Below are 7 crystals of four elements. The columns give their band gaps. These values come from RS-DDH+SOC calculations in the unnamed plane-wave code. Before these calculations, the structures had been relaxed with r2SCAN. The mean atomic mass is not a calculated result. It follows from the formula.

```
crystal    structure  band gap (eV)  mean atomic mass (u)
AlGaAu2S4        I-4          1.265                 77.36
La4C4S3O          Cm          3.273                 59.66
La2C2SO           Cm          3.652                 58.32
AlGaTeS2          Cc          3.178                 57.69
La4C4SO3          Cm          4.135                 56.98
AlGaAg2S4        I-4          2.868                 55.09
AlGaCu2S4        I-4          2.582                 44.00
```

Knowing the band gap does not help to predict the mean atomic mass for these crystals. The largest band gap belongs to La4C4SO3, with 4.135 eV. The smallest belongs to AlGaAu2S4, with 1.265 eV. Split the table by whether the crystals contain lanthanum. The 3 that do have a mean band gap of 3.687 eV. The rest have 2.473 eV. In the series AlGaCu2S4 2.582 eV, AlGaAg2S4 2.868 eV, AlGaAu2S4 1.265 eV, one element moves down its group. The band gap neither rises nor falls all the way.